Crystals that contain hydrogen: refractive index and Young's modulus

Each row gives the calculated refractive index and Young's modulus of one of 13 crystals that contain hydrogen (PBEsol, VASP 6.6.1).

| crystal | structure | long-wavelength refractive index | Young's modulus (GPa) |
|---|---|---|---|
| Li2HSCl | Imma | 1.655 | 12.11 |
| CsKHCl | P4mm | 1.625 | 15.95 |
| CsH | rock salt | 1.816 | 18.17 |
| KNaPdH4 | I-4m2 | 1.794 | 21.20 |
| Cs4HF3 | Pm-3m | 1.637 | 26.53 |
| Li2PdH4 | I4/mmm | 2.272 | 36.12 |
| Li2H4BrClO2 | P2_1/m | 1.704 | 40.66 |
| NaLiH2 | P4/mmm | 1.908 | 62.28 |
| SrH2 | fluorite | 1.956 | 62.71 |
| AlGa3H12 | R-3m | 2.413 | 67.90 |
| AlGaH6 | Imma | 2.196 | 68.98 |
| SrCaOsH6 | F-43m | 2.143 | 89.99 |
| GaHO2 | Pmn2_1 | 1.994 | 253.35 |

The refractive index is highest for AlGa3H12, at 2.413, and lowest for CsKHCl, at 1.625. Where the Young's modulus is higher, the refractive index tends to be higher too. The trend fails for SrH2 against Li2PdH4. With the higher Young's modulus (62.71 GPa against 36.12 GPa), SrH2 has the lower refractive index (1.956 against 2.272). The 3 crystals that contain chlorine average 1.661 in refractive index, the others 2.013.